The table below lists the density and band gap of 11 crystals of space group Cm. All values were calculated with LDA in CP2K.

| crystal | density (g/cm³) | band gap (eV) |
|---|---|---|
| Al4GaInN6 | 4.696 | 2.638 |
| Si2SeS3 | 2.710 | 2.026 |
| ScAlInN3 | 4.928 | 1.929 |
| MnZnSe2 | 5.184 | 1.000 |
| Al2InSb2As | 4.847 | 0.650 |
| SiGeSn | 4.995 | 0.152 |
| GeSnSb2Te5 | 6.415 | 0.000 |
| InSb3Te5Se | 6.599 | 0.000 |
| Ga2InSb2As | 5.718 | 0.000 |
| SiGe9Sn2 | 5.448 | 0.000 |
| Ge2BiSbTe5 | 6.750 | 0.000 |

In most cases, a higher density goes together with a smaller band gap. A comparison of Al4GaInN6 with Si2SeS3 runs against this tendency: Al4GaInN6 has a higher density (4.696 g/cm³ against 2.710 g/cm³), and yet its band gap, 2.638 eV, is larger than the 2.026 eV of Si2SeS3. If the table is split into the 3 crystals that contain aluminium and the others, the mean band gap is 1.739 eV for the first group and 0.397 eV for the second.